All minimum direct gap and ionisation energy values for the 14 films that contain magnesium below were calculated in VASP 6.6.1 at the SCAN level. The crystal structures used here had been relaxed beforehand with PBEsol.

| crystal | crystal structure | film | minimum direct gap (eV) | ionisation energy (eV) |
|---|---|---|---|---|
| Mg3H2Cl4(100) | – | 7 Å, Cl at the surface | 5.05 | 7.78 |
| MgO(001) | rock salt | 12.6 Å | 4.26 | 5.50 |
| MgWO4(110) | I4_1/amd | 7.1 Å | 4.20 | 7.55 |
| Mg2OsH6(111) | Fm-3m | 15.3 Å | 3.70 | 5.33 |
| Mg2AsI(11-20) | P3m1 | 8.2 Å | 1.78 | 5.07 |
| LiMgN(101) | – | 12 Å, Li at the surface | 1.56 | 3.33 |
| MgGeAs2(010) | Pna2_1 | 8.4 Å | 1.47 | 5.45 |
| MgGeN2(11-20) | P3m1 | 6.4 Å | 1.32 | 5.29 |
| Mg2AsCl(11-20) | R3m | 10.9 Å | 1.16 | 4.66 |
| Mg2Ge(111) | antifluorite | 14.7 Å | 1.15 | 3.33 |
| MgPbO3(11-20) | R3c | 10.8 Å | 1.12 | 7.28 |
| Mg2Si(110) | antifluorite | 11.2 Å | 0.71 | 4.09 |
| Mg4ZnO5(100) | C2/m | 8.6 Å | 0.37 | 4.47 |
| Li3Mg4AgN4(101) | – | 12 Å, Ag at the surface | 0.28 | 3.18 |

- In general, a higher ionisation energy goes along with a larger minimum direct gap in this set.
- MgPbO3(11-20) and Mg2AsI(11-20) go against this: MgPbO3(11-20) has the higher ionisation energy of the two (7.28 eV against 5.07 eV), yet its minimum direct gap is smaller (1.12 eV against 1.78 eV).
- Mg2AsCl(11-20) and LiMgN(101) likewise depart from the tendency, since Mg2AsCl(11-20) has the higher ionisation energy (4.66 eV versus 3.33 eV) while its minimum direct gap of 1.16 eV is smaller than the 1.56 eV found for LiMgN(101).
- Among the 3 crystals that contain nitrogen, the ionisation energy averages 3.93 eV, whereas the others give a mean of 5.50 eV.
- Similar ionisation energies, 5.33 eV for Mg2OsH6(111) and 5.29 eV for MgGeN2(11-20), go here with distinctly different minimum direct gaps, 3.70 eV and 1.32 eV.